Below are 6 crystals of space group R-3m. We calculated their formation energy, density and volume per atom with BLYP, using SIESTA. No calculation is needed for the mean atomic mass. The formula gives it.

| crystal | formation energy (eV/atom) | density (g/cm³) | mean atomic mass (u) | volume per atom (Å³) |
|---|---|---|---|---|
| CoAgO2 | −0.848 | 7.180 | 49.7 | 11.5 |
| CaZrP2 | −1.394 | 3.602 | 48.3 | 22.3 |
| CaZrBi2 | −0.617 | 7.111 | 137.3 | 32.1 |
| Li4CdP2 | −0.670 | 2.363 | 28.9 | 20.3 |
| Sc4AlN5 | −2.017 | 4.083 | 27.7 | 11.3 |
| CaZrSb2 | −0.873 | 5.192 | 93.7 | 30.0 |

- Sc4AlN5 has the smallest volume per atom of all entries. CaZrBi2 has the largest volume per atom.
- Compare the mean atomic mass and volume per atom columns. Mostly, where the mean atomic mass is higher, the volume per atom is larger too.
- Take CoAgO2 and CaZrP2. The mean atomic mass of CoAgO2 is higher (49.7 u vs. 48.3 u), but its volume per atom is smaller (11.5 Å³ vs. 22.3 Å³). This goes against the trend.
- Of the crystals listed, 3 contain calcium. Their volume per atom averages 28.1 Å³, against 14.4 Å³ for the others.